## Calculated formation energy, maximum atomic spin moment and band gap on the k-point mesh of crystals of space group Pmmn

For 6 crystals of space group Pmmn, the table gives the formation energy, maximum atomic spin moment and band gap on the k-point mesh. The calculations used PBE+U as implemented in VASP 6.6.1. A gap below 0.1 eV counts as zero.

| crystal | formation energy (eV/atom) | max. spin moment of an atom (μB) | gap on the k-point mesh (eV) |
|---|---|---|---|
| Eu3Gd2Al5 | -0.28 | 7.07 | 0.0 |
| CaCo2O3 | -1.86 | 2.61 | 1.7 |
| CaV2NiO7 | -2.22 | 1.80 | 0.0 |
| EuIn6Ni3 | -0.26 | 6.73 | 0.0 |
| SrTi2Mn2O9 | -2.75 | 3.11 | 0.7 |
| CsRbVF7 | -2.98 | 0.00 | 2.4 |

Crystals with a larger maximum atomic spin moment mostly have a higher formation energy as well. The tendency does not hold for Eu3Gd2Al5 and EuIn6Ni3. Although the maximum atomic spin moment of Eu3Gd2Al5 is larger (7.07 μB against 6.73 μB), its formation energy is lower (-0.28 eV/atom against -0.26 eV/atom). The mean formation energy is -2.28 eV/atom over the 3 crystals that contain oxygen and -1.17 eV/atom over the remaining ones.